## Comparison of crystals of space group Pmm2 by minimum optical phonon frequency and volume per atom

We calculated the minimum optical phonon frequency and volume per atom of 12 crystals of space group Pmm2 with SevenNet-l3i5 in SevenNet and list the results below.

| crystal | min. optical phonon at Γ (cm⁻¹) | volume per atom (Å³) |
|---|---|---|
| TaMoC2 | 80.79 | 10.93 |
| Al4Co2NiIr | 75.90 | 12.38 |
| BaSrZrTiO6 | 67.41 | 14.08 |
| Hf3NbO8 | 50.62 | 11.31 |
| KLaHf2O6 | 42.69 | 14.14 |
| HfTi2Pb3O9 | 39.27 | 13.93 |
| Na2Mg2SiSe | -46.07 | 27.05 |
| ReW3O12 | -66.26 | 14.22 |
| Ba2ZrTiSe6 | -73.66 | 28.33 |
| LaNbPb2O6 | -129.76 | 18.26 |
| Zr2HfSiN4 | -280.51 | 11.31 |
| RuWCN | -319.51 | 10.24 |

The volume per atom and the minimum optical phonon frequency show no clear relation in this table. The smallest volume per atom, 10.24 Å³, belongs to RuWCN, and the largest, 28.33 Å³, to Ba2ZrTiSe6. Imaginary phonon frequencies are given in the table as negative values. Each one indicates an instability of the structure in its present form. Not all of these crystals need be realizable, since calculations of this kind do not address synthesis, and some exist only on paper.